# Computed distance to the site's neighbours, change in volume per atom and substitution energy across silver-doped crystals

The table lists the distance to the site's neighbours, change in volume per atom and substitution energy of 14 silver-doped crystals, calculated with PET-OMat-S in UPET 0.3.1.

| crystal | crystal structure | defect | mean distance to neighbours (Å) | change in volume (%) | substitution energy (eV) |
|---|---|---|---|---|---|
| CoCuSi4 | R-3m | Ag-doped, cell of 24 atoms | 2.534 | 2.95 | 1.295 |
| NaF | rock salt | Ag-doped, cell of 32 atoms | 2.456 | 1.83 | 3.641 |
| Al2Cu | CdI2 type | Ag-doped, cell of 27 atoms | 2.777 | 1.62 | 0.340 |
| Ni5Pd | C2/m | Ag-doped, cell of 36 atoms | 2.633 | 1.60 | 0.707 |
| ZnS | R3m | Ag-doped, cell of 32 atoms | 2.485 | 1.20 | 2.007 |
| Al4CuIr | R-3m | Ag-doped, cell of 24 atoms | 2.661 | 1.17 | 2.003 |
| LaIrSi3 | I4mm | Ag-doped, cell of 25 atoms | 2.532 | 1.14 | 2.705 |
| MgGePb2N4 | I-4 | Ag-doped, cell of 32 atoms | 2.262 | 0.96 | 3.420 |
| Al2Pt | I4/mmm | Ag-doped, +1% biaxial strain in the (001) plane, cell of 24 atoms | 2.675 | 0.55 | 2.479 |
| HfTiC | Cmmm | Ag-doped, cell of 24 atoms | 2.260 | 0.26 | 2.831 |
| Ti2CoAuGe2 | Pmn2_1 | Ag-doped, cell of 24 atoms | 2.815 | -0.06 | 0.539 |
| AlInHgSe2S2 | C2 | Ag-doped, cell of 35 atoms | 2.628 | -0.28 | 0.556 |
| In7Pt3 | Im-3m | Ag-doped, cell of 40 atoms | 2.887 | -0.50 | 0.603 |
| SnPb5Se6 | P2/m | Ag-doped, cell of 24 atoms | 2.973 | -2.64 | 1.180 |

At 2.973 Å, the distance to the site's neighbours of Ag-doped SnPb5Se6 is the largest in the set. That of Ag-doped HfTiC, 2.260 Å, is the smallest. Crystals with a higher substitution energy tend to have a smaller distance to the site's neighbours. The tendency does not hold for Ag-doped Al2Pt and Ag-doped CoCuSi4. The substitution energy of Ag-doped Al2Pt is higher, 2.479 eV against 1.295 eV, but its distance to the site's neighbours, 2.675 Å, is larger than that of Ag-doped CoCuSi4, 2.534 Å. Ag-doped SnPb5Se6 and Ag-doped Al2Cu form a further exception: Ag-doped SnPb5Se6 has the higher substitution energy (1.180 eV against 0.340 eV), yet its distance to the site's neighbours is larger than that of Ag-doped Al2Cu (2.973 Å against 2.777 Å). The defect energies refer to neutral defects and to exchange of atoms with the pure elements.